Calculation of mean nearest-neighbour distance and surface energy for films that contain oxygen

The mean nearest-neighbour distance and surface energy of 12 films that contain oxygen were obtained from PET-MAD-S 1.6+D3(BJ) calculations performed with UPET 0.3.1 and are collected in the table.

| crystal | crystal structure | film | mean nearest-neighbour distance (Å) | surface energy (J/m²) |
|---|---|---|---|---|
| ZrO2(100) | Pca2_1 | 10.6 Å | 2.0294 | 1.72 |
| SrO(110) | rock salt | 5.4 Å | 2.4985 | 1.67 |
| TiO2(100) | Pbcn | 4.6 Å | 1.7825 | 1.64 |
| Sr2ZrTiO6(100) | I4/m | 11.2 Å | 2.0459 | 1.43 |
| AlInO3(10-10) | P6_3/mmc | 11.3 Å | 1.9065 | 1.39 |
| GeO2(100) | rutile | 13.3 Å | 1.8529 | 1.38 |
| TaNO(001) | C2/m | 6.4 Å | 1.9300 | 1.36 |
| NbO2(110) | I4_1/a | 6.9 Å | 1.9264 | 1.22 |
| BaMgC2O6(11-20) | R-3m | 5.1 Å | 1.4872 | 1.01 |
| SiO2(101) | P4_12_12 | 4.1 Å | 1.6265 | 0.70 |
| Bi2SeO2(101) | I4/mmm | 11.1 Å | 2.3435 | 0.69 |
| CsLiTeO4(100) | I-4 | 12.1 Å | 1.9887 | 0.37 |

The extremes of the mean nearest-neighbour distance are given by SrO(110) with 2.4985 Å at the upper end and by BaMgC2O6(11-20) with 1.4872 Å at the lower end. From the values obtained, no clear connection between the mean nearest-neighbour distance and the surface energy is found.